## Calculated density, maximum atomic spin moment, formation energy and mean nearest-neighbour distance of crystals that contain tellurium

This table holds calculated density, maximum atomic spin moment, formation energy and mean nearest-neighbour distance for 6 crystals that contain tellurium. The calculations used PBE and were run in the unnamed plane-wave code.

| crystal | structure | density (g/cm³) | max. spin moment of an atom (μB) | formation energy (eV/atom) | mean nearest-neighbour distance (Å) |
|---|---|---|---|---|---|
| Na4MnTe2Cl2 | I4/mmm | 3.25 | 4.4 | -0.9958 | 2.7618 |
| CsMnAs2Te7 | C2 | 4.56 | 2.9 | -0.1480 | 2.8090 |
| Sr2NiTeO6 | P4/mcc | 5.87 | 1.2 | -1.7158 | 2.1103 |
| Cr3Te4 | C2/m | 6.39 | 3.4 | -0.1699 | 2.7527 |
| MoTe2 | Pa-3 | 7.54 | 1.7 | 0.0956 | 2.7927 |
| MnPtTe2 | P-3m1 | 9.40 | 3.7 | -0.1346 | 2.8318 |

- MnPtTe2 has the highest density in the table, at 9.40 g/cm³. Na4MnTe2Cl2 has the lowest, at 3.25 g/cm³.
- A higher density tends to go with a higher formation energy. This is a tendency, not a strict rule.
- The tendency does not hold for Sr2NiTeO6 and Na4MnTe2Cl2. Here Sr2NiTeO6 has the higher density, 5.87 g/cm³ against 3.25 g/cm³, but a lower formation energy, -1.7158 eV/atom against -0.9958 eV/atom.

PBE usually gives volumes slightly larger than measured, and so densities slightly too low.